Calculations with PBEsol in VASP 6.6.1 provided the maximum gap near the Fermi level and defect formation energy of 10 point defects in crystals that contain indium, which are listed in the table below.

| crystal | crystal structure | defect | max. gap near the Fermi level (eV) | defect formation energy (eV) |
|---|---|---|---|---|
| AlGaInSb3 | Imm2 | In-on-Ga antisite, cell of 30 atoms | 0.3 | 0.07 |
| Y3Sc4InN8 | Pmmm | Y-on-Sc antisite, cell of 32 atoms | 0.2 | 0.20 |
| GaIn2P3 | P3m1 | In-on-Ga antisite, cell of 24 atoms | 0.6 | 0.23 |
| In4SbAs2P | Pmm2 | Sb vacancy, cell of 31 atoms | 0.2 | 2.01 |
| AlIn5N6 | P3m1 | N vacancy (site 6 of 6), cell of 35 atoms | 0.3 | 2.24 |
| InAlSb2 | P-4m2 | Al vacancy, cell of 31 atoms | 0.4 | 2.38 |
| ScInN2 | P-3m1 | N vacancy (next to 6 Sc), cell of 35 atoms | 0.4 | 3.76 |
| InGaZnO4 | R3m | O vacancy (next to 3 In and 1 Zn), cell of 27 atoms | 1.0 | 4.19 |
| YSc2In2N5 | R-3m | Cu interstitial, cell of 31 atoms | 1.3 | 4.43 |
| Sc4InN5 | C2/m | Sc vacancy (site 2 of 2), cell of 29 atoms | 1.0 | 9.40 |

The highest defect formation energy in the table belongs to the Sc vacancy in Sc4InN5 (9.40 eV), the lowest to the In-on-Ga antisite in AlGaInSb3 (0.07 eV). A crystal with a higher defect formation energy usually also has a larger maximum gap near the Fermi level, with some exceptions.

The trend does not hold for the Sb vacancy in In4SbAs2P and the In-on-Ga antisite in AlGaInSb3. Although the defect formation energy of the Sb vacancy in In4SbAs2P is higher, at 2.01 eV compared with 0.07 eV, its maximum gap near the Fermi level is smaller: 0.2 eV against 0.3 eV. Another counterexample is given by the N vacancy in AlIn5N6 and the In-on-Ga antisite in GaIn2P3. With 2.24 eV, the defect formation energy of the N vacancy in AlIn5N6 is higher than the 0.23 eV of the In-on-Ga antisite in GaIn2P3, whereas the maximum gap near the Fermi level of the N vacancy in AlIn5N6, 0.3 eV, is smaller than that of the In-on-Ga antisite in GaIn2P3, 0.6 eV. The 4 crystals that contain scandium have a mean defect formation energy of 4.45 eV, while the others average 1.85 eV.